# Calculated formation energy and density for crystals of three elements

Listed below are 11 crystals of three elements with their formation energy and density. All values were calculated with LDA in GPAW 26.7.0.

```json
[
  {"crystal": "In4AsP3 (P-43m)", "formation energy (eV/atom)": -0.220, "density (g/cm³)": 5.2},
  {"crystal": "HfInRh2 (Heusler)", "formation energy (eV/atom)": -0.785, "density (g/cm³)": 12.9},
  {"crystal": "ZnSnO2 (P-4m2)", "formation energy (eV/atom)": -1.337, "density (g/cm³)": 6.4},
  {"crystal": "Si3SnO8 (R3m)", "formation energy (eV/atom)": -2.567, "density (g/cm³)": 2.4},
  {"crystal": "Mg4Te3Se (P-43m)", "formation energy (eV/atom)": -0.928, "density (g/cm³)": 3.8},
  {"crystal": "VInO4 (Cmcm)", "formation energy (eV/atom)": -2.342, "density (g/cm³)": 4.9},
  {"crystal": "AlBP2 (P-4m2)", "formation energy (eV/atom)": -0.267, "density (g/cm³)": 2.7},
  {"crystal": "CaHfH6 (C2/m)", "formation energy (eV/atom)": -0.556, "density (g/cm³)": 6.3},
  {"crystal": "MgZnCu (Imma)", "formation energy (eV/atom)": -0.218, "density (g/cm³)": 6.0},
  {"crystal": "Ga6SbAs5 (P3m1)", "formation energy (eV/atom)": -0.266, "density (g/cm³)": 5.5},
  {"crystal": "HfBeSi (P6_3/mmc)", "formation energy (eV/atom)": -0.708, "density (g/cm³)": 8.8}
]
```

When the crystals are compared by formation energy and by density, no clear connection between the two is found. Averaged over the 3 crystals that contain oxygen, the formation energy comes to −2.082 eV/atom. The other crystals give a mean of −0.493 eV/atom. With LDA, volumes are usually slightly underestimated compared with measurement, which makes the densities slightly too high.